Table of maximum gap near the Fermi level and maximum atomic spin moment: iron vacancies

Listed below are 8 iron vacancies with their maximum gap near the Fermi level and maximum atomic spin moment. All values were calculated with PBEsol, using VASP 6.6.1.

| crystal | crystal structure | defect | max. gap near the Fermi level (eV) | max. spin moment of an atom (μB) |
|---|---|---|---|---|
| InFe3O6 | R3 | Fe vacancy (site 2 of 3), cell of 39 atoms | 0.22 | 3.75 |
| AlFeBi2O6 | R3 | Fe vacancy, cell of 39 atoms | 0.23 | 3.11 |
| BiFeO3 | R3c | Fe vacancy, cell of 29 atoms | 0.26 | 3.67 |
| FePO3 | R3m | Fe vacancy, cell of 39 atoms | 0.31 | 3.75 |
| NaFeO2 | P4_12_12 | Fe vacancy, cell of 31 atoms | 0.40 | 3.38 |
| MnFe3F8 | Cmmm | Fe vacancy (site 1 of 2), cell of 23 atoms | 0.42 | 4.58 |
| La2AlFeO6 | R-3 | Fe vacancy, cell of 39 atoms | 0.63 | 1.67 |
| MgFeF4 | Cmmm | Fe vacancy, cell of 23 atoms | 1.44 | 4.06 |

The maximum gap near the Fermi level and the maximum atomic spin moment appear unrelated across this table. Of the crystals listed, the Fe vacancy in MgFeF4 has the largest maximum gap near the Fermi level (1.44 eV). The smallest belongs to the Fe vacancy in InFe3O6 (0.22 eV).